Below you find the minimum direct gaps of 15 crystals that contain oxygen. None of these values were measured. They were calculated with AM05 in SIESTA. Keep in mind how the structures were prepared. They were relaxed earlier with r2SCAN. The mean atomic mass is not a calculated result. It follows directly from the chemical formula.

```
crystal      structure  mean atomic mass (u)  minimum direct gap (eV)
Al2O3             R-3c                    20                     6.20
CaZn2O3         I4/mmm                    36                     1.88
BaCaTi2O6         Amm2                    37                     2.36
AlInO3            Imma                    38                     1.91
AlAgO2            R-3m                    42                     2.92
GeSnO4           I-4m2                    43                     1.70
Zr3N2O3         Cmc2_1                    44                     2.78
Lu2Si2O7          C2/m                    47                     4.79
Ba3SrMo4O16         P1                    47                     3.91
Sr2ZrSnO6       P4/mbm                    48                     2.80
LuAlO3            Imma                    50                     4.47
ScBiO3           P-3m1                    60                     1.94
YBiO3            P-3m1                    69                     2.29
LaLuO3            P3m1                    72                     4.31
Cs6Br4O           R-3c                   103                     2.08
```

Next, compare the mean atomic mass with the minimum direct gap. In this table, the two show no clear relation.